VASP 6.6.1 calculations with HSE06 gave the band gaps of the 11 crystals that contain oxygen tabulated below. The structures used here are those relaxed with PBE. Mean atomic mass is derived from composition and is not a calculated result.

```
crystal           band gap (eV)  mean atomic mass (u)
Li2ZrTeO6 (R3)             4.41                    33
Al3Ga3WO12 (R3)            4.29                    35
ZrTiGe2O8 (P2)             4.17                    34
LuVO4 (I4_1/a)             4.06                    48
ZrHf2GeO8 (Cm)             4.06                    54
Li2ZnO2 (P2_1/c)           3.89                    22
PbZrO3 (P4mm)              3.19                    69
Li2SnTeO6 (R3)             3.13                    36
LaCuSO (P4/nmm)            2.99                    63
Ga2SeO2 (I4/mmm)           0.00                    50
RuBiO3 (R3c)               0.00                    72
```

Similar band gap does not imply similar mean atomic mass: PbZrO3 and Li2SnTeO6 have 3.19 eV and 3.13 eV but 69 u and 36 u. As a rule, the mean atomic mass is lower where the band gap is larger. The tendency fails for Al3Ga3WO12 compared with Li2ZnO2: band gap 4.29 eV against 3.89 eV, yet mean atomic mass 35 u against 22 u, so its mean atomic mass is higher despite its larger band gap.